I ran PBEsol calculations in Quantum ESPRESSO for 9 crystals of space group Pm, and the table gives the formation energies that came out of them. The column for mean atomic mass needs no calculation. It follows from the formula of each crystal.

| crystal | formation energy (eV/atom) | mean atomic mass (u) |
|---|---|---|
| Hf2WMoO10 | −2.605 | 57 |
| Ge2SeSO6 | −1.024 | 35 |
| HfTi2WSi4 | −0.646 | 71 |
| TiNb5CrWC4 | −0.468 | 66 |
| SiGeSnN4 | −0.352 | 39 |
| Cs2Rb2NCl | −0.320 | 81 |
| NbMo3Si3Ge | −0.301 | 67 |
| GaIn5Sb3P3 | −0.097 | 92 |
| Si9GeC2 | 0.160 | 29 |

Of all the crystals here, Si9GeC2 has the highest formation energy (0.160 eV/atom), while Hf2WMoO10 has the lowest (−2.605 eV/atom). If I sort the crystals by mean atomic mass, the formation energies show no clear pattern along the list. Averaged over the 3 crystals that contain tungsten, the formation energy is −1.240 eV/atom, compared with −0.322 eV/atom for the remaining crystals.